Listed are 12 single layers. For each, mean nearest-neighbour distance, effective hole mass and energy above the bulk were calculated with PBE+D3(BJ), using GPAW 26.7.0.

```
crystal   mean nearest-neighbour distance (Å)  hole mass (mₑ)  energy above the bulk (J/m²)
AuI                                    2.6684           0.410                         0.323
Zn2PBr                                 2.3656           0.178                         0.301
GaTeCl                                 2.3619           0.339                         0.264
WMo2S6                                 2.4032           0.540                         0.532
ZnPS3                                  2.1449           0.478                         0.318
InSbSe3                                2.7656           0.380                         0.395
WMoSeS3                                2.4231           0.528                         0.546
Sn2Se3S                                2.6613           0.352                         0.349
Sn4Se5S3                               2.6492           0.343                         0.353
InBiSe3                                2.7952           0.438                         0.375
WMoSe4                                 2.5319           0.553                         0.564
Sn3SeS5                                2.5934           0.449                         0.322
```

In most cases, the larger the effective hole mass, the higher the energy above the bulk. ZnPS3 departs from the tendency relative to InSbSe3: effective hole mass 0.478 mₑ against 0.380 mₑ, energy above the bulk 0.318 J/m² against 0.395 J/m². Its energy above the bulk is thus lower although its effective hole mass is larger. The largest effective hole mass in the table is that of WMoSe4 (0.553 mₑ), the smallest that of Zn2PBr (0.178 mₑ).